# Calculated net spin moment per atom and electron affinity of single layers that contain chlorine

We begin with a table of 12 single layers that contain chlorine and their net spin moment per atom and electron affinity. The values come from calculations with rev-vdW-DF2, carried out in VASP.

| crystal | net moment per atom (μB) | electron affinity (eV) |
|---|---|---|
| ScFeCl6 | 0.62 | 6.9 |
| CuCl2 | 0.32 | 6.6 |
| CoCl2 | 1.00 | 6.3 |
| CdCoCl4 | 0.50 | 6.3 |
| TiNiCl6 | 0.25 | 5.8 |
| NiCl2 | 0.67 | 5.7 |
| MnGeCl6 | 0.62 | 5.6 |
| TiCrCl6 | 0.50 | 5.3 |
| CrClO | 1.00 | 5.2 |
| MoCl3 | 0.25 | 5.1 |
| CoAs2PCl2 | 0.17 | 5.0 |
| Cr3AlCl4O4 | 0.75 | 5.0 |

The mean electron affinity is 5.2 eV for the 3 crystals that contain chromium, and 5.9 eV for those that do not. Knowing the net spin moment per atom of a crystal here tells us little about its electron affinity.